### Electron affinity, mean nearest-neighbour distance, surface energy and band gap of films with (110) faces that contain phosphorus

The table lists the electron affinity, mean nearest-neighbour distance, surface energy and band gap of 8 films with (110) faces that contain phosphorus, calculated with PBE in VASP.

```
crystal         crystal structure    film  electron affinity (eV)  mean nearest-neighbour distance (Å)  surface energy (J/m²)  band gap (eV)
InP(110)              zinc blende  10.4 Å                   4.130                                2.560                  0.587           1.05
AlP(110)              zinc blende  17.4 Å                   4.519                                2.365                  0.893           1.19
GaP(110)              zinc blende   5.8 Å                   4.904                                2.361                  0.792           0.50
ZnGeP2(110)                 I-42d   7.8 Å                   4.609                                2.320                  0.722           0.72
AgPS3(110)                   C2/m  22.6 Å                   4.280                                2.148                  0.045           1.40
BP(110)               zinc blende  20.9 Å                   5.106                                1.952                  1.948           0.37
Al2Ga2PN3(110)               Fmm2  11.9 Å                   3.577                                1.947                  1.737           0.92
LiPN2(110)                  I-42d   4.8 Å                   2.852                                1.690                  1.799           2.83
```

There is a tendency for the electron affinity to be smaller where the band gap is larger. AlP(110) and Al2Ga2PN3(110) go against this tendency. The band gap of AlP(110) is larger (1.19 eV against 0.92 eV), while its electron affinity is larger: 4.519 eV against 3.577 eV.